**Table of density and lattice parameter a for crystals of space group P-6m2 that contain sulfur**

The density and lattice parameter a given here for 18 crystals of space group P-6m2 that contain sulfur are results of PBE+D3(BJ) calculations run in GPAW. The mean atomic mass follows from the chemical formula alone.

\begin{tabular}{lrrr}
\hline
crystal & density (g/cm³) & mean atomic mass (u) & a (Å) \\
\hline
TaWMo2S8 & 6.4 & 67.8 & 3.1893 \\
TaW3Te2S6 & 8.5 & 98.3 & 3.2617 \\
PtW3S8 & 7.9 & 83.6 & 3.1868 \\
HfReSe2S2 & 7.9 & 97.8 & 3.4244 \\
ReTeS & 9.6 & 115.3 & 3.2957 \\
W3MoS8 & 7.2 & 75.3 & 3.1518 \\
ReW2MoS8 & 7.3 & 75.5 & 3.1486 \\
PtMo3S8 & 5.8 & 61.6 & 3.1842 \\
HfMoS4 & 5.8 & 67.1 & 3.3291 \\
TiV3Se4S4 & 4.9 & 53.7 & 3.2590 \\
HfTi2WS8 & 5.2 & 59.5 & 3.3149 \\
ReWS4 & 8.1 & 83.0 & 3.1423 \\
TiMo3S8 & 4.7 & 49.3 & 3.1822 \\
TaNbW2Se4S4 & 7.8 & 90.5 & 3.2884 \\
Ti3ReSe4S4 & 5.5 & 64.5 & 3.3462 \\
TiNbS4 & 4.0 & 44.8 & 3.3043 \\
VW3Se4S4 & 7.9 & 87.2 & 3.2158 \\
NbWMo2S8 & 5.7 & 60.4 & 3.1863 \\
\hline
\end{tabular}

The largest lattice parameter a in the table belongs to HfReSe2S2, at 3.4244 Å, and the smallest to ReWS4, at 3.1423 Å. The lattice parameter a and the density appear unrelated across these crystals.